Using PBE in SIESTA, we obtain the volume per atom and band gap of 10 crystals that contain yttrium. The table below lists the results. The formula fixes the mean atomic mass, so this column does not depend on the calculations.

| crystal | structure | mean atomic mass (u) | volume per atom (Å³) | band gap (eV) |
|---|---|---|---|---|
| YNi2B2C | I4/mmm | 39.99 | 10.928 | 0.000 |
| YSc5InN7 | Cm | 37.61 | 12.264 | 0.453 |
| LaY2 | P-6m2 | 105.57 | 34.315 | 0.000 |
| YFeCu | Imma | 69.43 | 16.387 | 0.000 |
| Y2AsTe2S | P-3m1 | 90.00 | 26.097 | 0.000 |
| YAl2In2N5 | Cm | 44.25 | 14.193 | 1.222 |
| Y2Sc3InSb6 | Cm | 96.50 | 28.034 | 0.000 |
| YVCoAg | Amm2 | 76.66 | 19.292 | 0.000 |
| YRh | CsCl type | 95.91 | 20.285 | 0.000 |
| YAlO3 | P6_3/mmc | 32.78 | 12.084 | 3.553 |

Crystals with a higher mean atomic mass tend to have a larger volume per atom as well, though the relation is not strict. The tendency does not hold for YNi2B2C and YSc5InN7. With 39.99 u against 37.61 u, YNi2B2C has the higher mean atomic mass, yet its volume per atom is smaller: 10.928 Å³ against 12.264 Å³. The volume per atom ranges from 10.928 Å³ for YNi2B2C to 34.315 Å³ for LaY2.

The band gaps here come from PBE, which usually underestimates them relative to measurement. Whether every crystal in this list can be made remains open, since calculations like these do not address it. Some are known only on paper.